# Calculated effective hole mass, formation energy and minimum direct gap for crystals of four elements

The following table covers 8 crystals of four elements and gives their effective hole mass, formation energy and minimum direct gap as calculated with rVV10 in VASP.

| crystal | hole mass (mₑ) | formation energy (eV/atom) | minimum direct gap (eV) |
|---|---|---|---|
| BiSbAs2O8 (Pm) | 0.93 | −1.386 | 3.067 |
| BaMoGeO6 (P312) | 3.00 | −2.294 | 1.551 |
| GaB3P2N2 (Pmm2) | 0.42 | −0.095 | 1.427 |
| LiCoH4O4 (P-1) | 5.77 | −1.295 | 1.166 |
| Ge4TeSe2S (Pm) | 0.49 | −0.234 | 0.721 |
| InGeSb3S7 (P3m1) | 0.74 | −0.423 | 0.538 |
| ScGe2SbTe5 (P3m1) | 0.17 | −0.399 | 0.469 |
| GeBi3SbTe7 (P3m1) | 0.09 | −0.184 | 0.311 |

Crystals with a larger effective hole mass mostly have a lower formation energy. GaB3P2N2 and ScGe2SbTe5 go the other way. GaB3P2N2 has the larger effective hole mass, 0.42 mₑ against 0.17 mₑ, and still its formation energy is higher, −0.095 eV/atom against −0.399 eV/atom.